Summary of calculated elastic constant C44, elastic constant C12, elastic constant C13 and minimum optical phonon frequency in crystals of space group P4/mmm that contain selenium

We calculated the elastic constant C44, elastic constant C12, elastic constant C13 and minimum optical phonon frequency of 17 crystals of space group P4/mmm that contain selenium with PET-OMAD-S, using UPET 0.3.1, and collect the results here.

| crystal | C44 (GPa) | C12 (GPa) | C13 (GPa) | min. optical phonon at Γ (cm⁻¹) |
|---|---|---|---|---|
| Ge2Sn2TeSe3 | 10.73 | 4.9 | 6.76 | −110 |
| WSeO6 | 75.65 | 12.5 | −10.79 | −235 |
| LiAgSe | 0.21 | 16.4 | 11.21 | −74 |
| NaLiSc2Se4 | 28.32 | 21.5 | 22.71 | 53 |
| NaLiAl2Se4 | 29.20 | 29.6 | 23.20 | −75 |
| SbSe3 | 11.57 | 38.3 | 37.41 | 42 |
| SrMgSe2 | 22.70 | 45.5 | 21.10 | −51 |
| SnPb3Te3Se | 8.05 | 48.5 | 1.30 | −28 |
| GaInSe2 | 17.79 | 49.1 | 44.04 | 43 |
| Li2Mg3As2Se | 20.97 | 51.9 | 27.67 | 51 |
| MgGeTeSe | 24.82 | 52.9 | 20.26 | −106 |
| MgCdTeSe | 23.15 | 54.1 | 32.46 | 23 |
| Cd3SnSe4 | 20.41 | 56.8 | 35.83 | 29 |
| ZnSnSe2 | 18.18 | 58.3 | 33.36 | −53 |
| GeSnTeSe | 11.96 | 64.3 | 12.50 | −117 |
| Ge4Se3S | 15.29 | 71.3 | 13.63 | −111 |
| PtPbTeSe | 6.99 | 109.7 | 20.22 | −69 |

Knowing the elastic constant C44 of a crystal here tells you little about its elastic constant C13. Of all the crystals listed, WSeO6 has the highest elastic constant C44 (75.65 GPa) and LiAgSe the lowest (0.21 GPa). Negative values in the frequency table below are how imaginary phonon frequencies are listed. Where one appears, the structure is not stable as given. These calculations do not settle whether each crystal can be made. A few of them have so far been described only on paper.